Values of electron affinity and ionisation energy are given for 7 films that contain boron. They were obtained from r2SCAN calculations run in VASP. The atomic positions and cell shapes come from an earlier relaxation with PBEsol.

```
crystal	crystal structure	film	electron affinity (eV)	ionisation energy (eV)
InBAsP(11-20)	P3m1	5.6 Å	4.928	5.10
AlInB2Sb4(010)	Cm	6.1 Å	3.900	4.04
AlBAsN(11-20)	R3m	9.8 Å	3.825	4.84
B4PN3(11-20)	P3m1	6.7 Å	3.527	4.81
Al5Ga3B2N10(11-20)	–	8 Å, B at the surface	2.826	5.50
AlBN2(11-20)	P3m1	4.3 Å	2.765	5.11
LaBO3(010)	–	8 Å, O at the surface	2.526	6.57
```

Crystals with a larger electron affinity tend to have a lower ionisation energy. The trend does not hold for InBAsP(11-20) relative to B4PN3(11-20): electron affinity 4.928 eV against 3.527 eV, ionisation energy 5.10 eV against 4.81 eV. The crystal with the larger electron affinity thus has the higher ionisation energy. No crystal in the table exceeds InBAsP(11-20) in electron affinity (4.928 eV), and none falls below LaBO3(010) (2.526 eV).